### Crystals that contain oxygen: volume per atom and density

Calculations with SevenNet-l3i5, carried out in SevenNet, yielded the volume per atom and density of the 10 crystals that contain oxygen shown in the table. The mean atomic mass is not a result of the calculations but follows from the chemical formula.

| crystal | structure | volume per atom (Å³) | mean atomic mass (u) | density (g/cm³) |
|---|---|---|---|---|
| LiNbO3 | R3c | 11.1 | 29.57 | 4.42 |
| ZrHfO4 | P4/mmm | 11.1 | 55.62 | 8.29 |
| CuSnO3 | R32 | 11.7 | 46.05 | 6.52 |
| Ca2TaGaO6 | I4/m | 11.9 | 42.68 | 5.94 |
| ZrNb3O8 | Cm | 14.5 | 41.49 | 4.76 |
| GeCO4 | C2 | 14.5 | 24.77 | 2.83 |
| BaSnO3 | cubic perovskite | 14.7 | 60.81 | 6.88 |
| KTaO3 | R-3 | 15.7 | 53.61 | 5.65 |
| Zr2HfGeO8 | Pm | 20.0 | 46.80 | 3.89 |
| La3ScO | Pm-3m | 26.4 | 95.54 | 6.00 |

With 8.29 g/cm³, the density of ZrHfO4 is the highest in the table. That of GeCO4, 2.83 g/cm³, is the lowest. A higher mean atomic mass is in general accompanied by a higher density. The tendency is not followed by KTaO3 and CuSnO3. Although the mean atomic mass of KTaO3 is higher (53.61 u against 46.05 u), its density is lower than that of CuSnO3 (5.65 g/cm³ against 6.52 g/cm³). The lower density of KTaO3 relative to CuSnO3 is due to the larger volume per atom of KTaO3, 15.7 Å³ as opposed to 11.7 Å³, which more than offsets its heavier atoms.